## Surface energy and mean nearest-neighbour distance of films that contain silicon: calculated values

I ran PET-OMAD-S calculations in UPET for 17 films that contain silicon, and the table gives their surface energy and mean nearest-neighbour distance.

| crystal | crystal structure | film | surface energy (J/m²) | mean nearest-neighbour distance (Å) |
|---|---|---|---|---|
| Sr2Si(010) | Pnma | 10.3 Å | 0.568 | 3.07 |
| SrScSi2Sn2(010) | Amm2 | 6.4 Å | 0.731 | 2.82 |
| BaPtSi3(100) | I4mm | 8.8 Å | 0.892 | 2.59 |
| W2MoSi4Ge2(010) | Imm2 | 14.7 Å | 2.366 | 2.58 |
| Mg2ZnSi2(001) | P2/c | 16.7 Å | 0.829 | 2.55 |
| HfPdSi(010) | Pnma | 5.8 Å | 2.334 | 2.52 |
| ZrCuSiAs(100) | P4/nmm | 7.3 Å | 1.670 | 2.48 |
| TiSi2(001) | Cmcm | 8.9 Å | 1.853 | 2.46 |
| HfTiSi4(110) | F222 | 4.2 Å | 2.112 | 2.44 |
| Pt2Si(10-10) | P-62m | 11.2 Å | 1.736 | 2.40 |
| WMoSi4(110) | Cmme | 3.9 Å | 2.783 | 2.39 |
| Si7Pb(11-20) | R3m | 3.9 Å | 0.873 | 2.37 |
| NiIrSi2(100) | Pmn2_1 | 5.2 Å | 2.141 | 2.29 |
| Si2Ge2SnC(010) | Imm2 | 7.7 Å | 1.054 | 2.23 |
| SiGeC(11-20) | P3m1 | 8.3 Å | 0.951 | 1.92 |
| SnSiO4(100) | P-42_1m | 9.1 Å | 1.076 | 1.77 |
| SiO2(110) | C222_1 | 4.4 Å | 0.551 | 1.63 |

The mean nearest-neighbour distance does not follow the surface energy in any clear way here. Of the crystals in the table, Sr2Si(010) has the largest mean nearest-neighbour distance, at 3.07 Å, and SiO2(110) has the smallest mean nearest-neighbour distance, at 1.63 Å.